Results for films that contain oxygen: density of states near the Fermi level, surface energy and work function

We ran LDA calculations in VASP for 13 films that contain oxygen, and the table gives their density of states near the Fermi level, surface energy and work function.

| crystal | crystal structure | film | DOS within 0.2 eV of the Fermi level (states/eV per atom) | surface energy (J/m²) | work function (eV) |
|---|---|---|---|---|---|
| PrClO(100) | P4/nmm | 3.9 Å | 3.228 | 0.6 | 4.21 |
| CoNi2O3(001) | Immm | 8.9 Å | 0.975 | 0.7 | 5.16 |
| TiNbO4(010) | Cmmm | 6.7 Å | 0.665 | 0.8 | 4.43 |
| TiVO4(100) | Cmmm | 9.6 Å | 0.416 | 1.0 | 6.09 |
| Mo2P2O(0001) | R-3m | 12.4 Å | 0.780 | 1.1 | 5.04 |
| VRuO4(010) | Cmmm | 9.9 Å | 0.681 | 1.3 | 6.43 |
| VIrO4(100) | Cmmm | 12.6 Å | 0.791 | 1.4 | 6.30 |
| TiIrO4(100) | Cmmm | 6.4 Å | 0.477 | 1.5 | 5.93 |
| NbWO4(100) | Cmmm | 13.9 Å | 0.511 | 1.7 | 5.05 |
| TiWO4(100) | I-4m2 | 5.8 Å | 0.390 | 1.8 | 4.44 |
| CoPdO2(11-20) | R-3m | 7.0 Å | 0.595 | 2.0 | 4.95 |
| TiO(10-10) | P-62m | 11.4 Å | 0.584 | 2.4 | 3.89 |
| Li3AlMo2O6(100) | C2/m | 13.5 Å | 0.248 | 2.7 | 4.35 |

Crystals with a higher surface energy mostly have a lower density of states near the Fermi level. An exception appears with CoPdO2(11-20) (surface energy 2.0 J/m², density of states near the Fermi level 0.595 states/eV per atom) and TiVO4(100) (surface energy 1.0 J/m², density of states near the Fermi level 0.416 states/eV per atom): the crystal with the higher surface energy, CoPdO2(11-20), has the higher density of states near the Fermi level. The density of states near the Fermi level ranges from 0.248 states/eV per atom for Li3AlMo2O6(100) up to 3.228 states/eV per atom for PrClO(100).